Calculations with PBEsol, run in FLEUR, gave the degree of spin polarisation near the Fermi level, maximum atomic spin moment and density of states near the Fermi level of 18 crystals that contain manganese, which are listed in the table. The geometries came from an earlier relaxation with PBE.

| crystal | structure | degree of spin polarisation (%) | max. spin moment of an atom (μB) | DOS within 0.2 eV of the Fermi level (states/eV per atom) |
|---|---|---|---|---|
| MnCdTe2 | P4/mmm | 47.3 | 4.4 | 0.30 |
| Mn2GaAg4Si | R-3m | 14.6 | 3.9 | 0.33 |
| Mn2PdPt | Pmmm | 28.5 | 4.0 | 0.40 |
| MnCuPd2 | Pmmm | 10.4 | 3.9 | 0.40 |
| MnPtSi | half-Heusler | 42.1 | 3.2 | 0.42 |
| MnZn3 | P6_3/mmc | 22.8 | 3.2 | 0.44 |
| Mn2BrN | R-3m | 0.2 | 2.5 | 0.60 |
| MnZn3 | R-3m | 17.8 | 2.8 | 0.66 |
| CaMnBi2 | P4/nmm | 18.4 | 3.7 | 0.67 |
| MnFePt2 | P4/mmm | 32.7 | 3.7 | 0.70 |
| Mn2ZnNi | P4/mmm | 45.0 | 3.3 | 0.72 |
| Mn3AlC | Pm-3m | 42.0 | 1.3 | 0.78 |
| Mn6GaPbC2 | P4/mmm | 41.5 | 2.3 | 0.78 |
| VMnP | P4/nmm | 28.1 | 1.5 | 0.79 |
| MnCoNi3Pt3 | P-4m2 | 56.2 | 3.6 | 1.06 |
| MnFe3 | P2/m | 47.8 | 2.2 | 1.07 |
| Mn3InC | Pm-3m | 47.2 | 1.9 | 1.10 |
| Ti3Mn3Sn2 | P-6m2 | 16.8 | 2.0 | 1.16 |

The maximum atomic spin moment and the density of states near the Fermi level mostly ran in opposite directions: crystals with a larger maximum atomic spin moment generally showed a lower density of states near the Fermi level. Comparing MnCoNi3Pt3 with Mn2BrN went against the tendency: the maximum atomic spin moment of MnCoNi3Pt3 was larger (3.6 μB against 2.5 μB), yet its density of states near the Fermi level was higher (1.06 states/eV per atom against 0.60 states/eV per atom). The tendency was also broken by CaMnBi2 and MnPtSi. At 3.7 μB, the maximum atomic spin moment of CaMnBi2 was larger than the 3.2 μB of MnPtSi, but the density of states near the Fermi level of CaMnBi2, at 0.67 states/eV per atom, was higher than the 0.42 states/eV per atom found for MnPtSi. Ti3Mn3Sn2 gave the highest density of states near the Fermi level of all the crystals listed (1.16 states/eV per atom), and MnCdTe2 gave the lowest density of states near the Fermi level (0.30 states/eV per atom).